Results table: elastic constant C12, elastic constant C11 and lattice parameter a of crystals with the antifluorite structure

Below are 6 crystals with the antifluorite structure with their elastic constant C12, elastic constant C11 and lattice parameter a, as calculated using SIESTA with AM05.

| crystal | C12 (GPa) | C11 (GPa) | a (Å) |
|---|---|---|---|
| V2Ni | 158.83 | 197.4 | 5.51 |
| Ti2Ni | 116.89 | 178.3 | 5.76 |
| In2Ni | 59.72 | 150.9 | 6.13 |
| Mg2Si | 26.11 | 122.0 | 6.36 |
| Mg2Sn | 27.02 | 78.7 | 6.77 |
| Mg2Pb | 27.45 | 68.8 | 6.88 |

In this set, the order by elastic constant C11 runs exactly counter to the order by lattice parameter a. Splitting the table, the 3 crystals that contain nickel average 5.80 Å in lattice parameter a, while the remaining ones average 6.67 Å.